A table of crystals that contain zinc: elastic constant C13, shear modulus and volume per atom

What follows is a set of 20 crystals that contain zinc, with the elastic constant C13, shear modulus and volume per atom of each worked out by calculation with PET-OMAD-S in UPET 0.3.1.

| crystal | structure | C13 (GPa) | shear modulus (GPa) | volume per atom (Å³) |
|---|---|---|---|---|
| Mg3ZnSn2O8 | R-3m | 93 | 79 | 11.352 |
| ZnCu6Ge | P-6m2 | 91 | 45 | 11.978 |
| ZnCuAgSiS4 | I-4 | 69 | 28 | 18.823 |
| La2ZnPtGe2 | P-6m2 | 51 | 41 | 22.488 |
| SrZnCuGe2 | I-4m2 | 47 | 35 | 18.705 |
| Zn2BeSeS2 | P3m1 | 43 | 36 | 18.532 |
| Zn6Te4SeS | P-4m2 | 43 | 26 | 25.467 |
| Zn2Cd4TeS5 | P3m1 | 41 | 19 | 24.293 |
| Zn2Cd4Se3S3 | P3m1 | 41 | 19 | 24.478 |
| Zn2CdTeS2 | P3m1 | 39 | 22 | 23.913 |
| Zn2CdSe3 | P3m1 | 37 | 22 | 24.224 |
| Zn4TeSe2S | P3m1 | 35 | 26 | 22.921 |
| CaZn2BiAs | P3m1 | 31 | 15 | 23.435 |
| Zn3HgTe4 | P3m1 | 27 | 18 | 29.613 |
| MgZnHgTe3 | P3m1 | 27 | 13 | 31.920 |
| MgZn2Te3 | P3m1 | 27 | 18 | 29.679 |
| MgZnCdTe3 | P6_3mc | 26 | 15 | 31.828 |
| ZnHgSiS4 | I-4 | 26 | 22 | 21.067 |
| MgZn2CdTe4 | P3m1 | 26 | 16 | 30.847 |
| NaZnP | P4/nmm | 23 | 27 | 18.360 |

A higher shear modulus tends to go with a smaller volume per atom in this table. The comparison of Zn6Te4SeS with CaZn2BiAs goes against the trend. With 26 GPa to 15 GPa, Zn6Te4SeS has the higher shear modulus, but with 25.467 Å³ to 23.435 Å³, its volume per atom is the larger of the two.

La2ZnPtGe2 and NaZnP break the pattern too: La2ZnPtGe2 has the higher shear modulus (41 GPa against 27 GPa), yet its volume per atom, at 22.488 Å³, is larger than that of NaZnP (18.360 Å³). Of all the crystals here, Mg3ZnSn2O8 has the highest shear modulus, at 79 GPa, and MgZnHgTe3 the lowest shear modulus, at 13 GPa. Those 3 crystals that contain germanium come out at 40 GPa for the mean shear modulus, and the remaining crystals at 25 GPa.